### Crystals that contain gallium compared by band gap and effective electron mass

The following table collects calculated band gap and effective electron mass for 8 crystals that contain gallium. We obtain them with mBJ in VASP 6.6.1. The crystal structures come from an earlier relaxation with PBEsol. The mean atomic mass in the table follows from the formula rather than from the calculations.

| crystal | band gap (eV) | electron mass (mₑ) | mean atomic mass (u) |
|---|---|---|---|
| Al2Ga2Bi2Se9 (Pbam) | 1.075 | 0.2 | 88.14 |
| Al2GaSb3 (Imm2) | 1.361 | 0.2 | 81.49 |
| GaIn2AsP2 (Imm2) | 1.554 | 0.1 | 72.71 |
| Ga3AlAs4 (R3m) | 1.675 | 0.1 | 66.98 |
| AlGaIn2P4 (R3m) | 1.780 | 0.2 | 56.28 |
| AlGaIn2S6 (P1) | 2.520 | 0.4 | 51.87 |
| AlGaCu2O4 (P2/m) | 1.765 | 0.7 | 35.97 |
| GaInB2N4 (I-4) | 3.613 | 0.4 | 32.77 |

Crystals with a higher mean atomic mass mostly have a smaller band gap. The tendency does not hold for AlGaIn2P4 and AlGaCu2O4. Although AlGaIn2P4 has a higher mean atomic mass (56.28 u against 35.97 u), its band gap is larger than that of AlGaCu2O4 (1.780 eV against 1.765 eV). Of all entries, GaInB2N4 has the largest band gap, at 3.613 eV, and Al2Ga2Bi2Se9 the smallest band gap, at 1.075 eV.